Crystals of space group Pmn2_1 that contain antimony: lattice parameters a

The table lists the lattice parameters a of 6 crystals of space group Pmn2_1 that contain antimony, calculated with LDA in SIESTA 5.4.2. No calculation is needed for the mean atomic mass, which follows from the formula.

| crystal | mean atomic mass (u) | a (Å) |
|---|---|---|
| AuSnSb | 145.81 | 4.22 |
| PtSnSb | 145.18 | 3.65 |
| BiSbS2I2 | 108.11 | 4.11 |
| CuSnSb | 101.34 | 3.95 |
| NiSnSb | 99.72 | 3.38 |
| Ga2In4Sb3As3 | 99.06 | 4.34 |

Within this table, the lattice parameter a does not follow the mean atomic mass in any clear way. NiSnSb and Ga2In4Sb3As3 have nearly the same mean atomic mass, 99.72 u and 99.06 u, but clearly different lattice parameters a, 3.38 Å and 4.34 Å.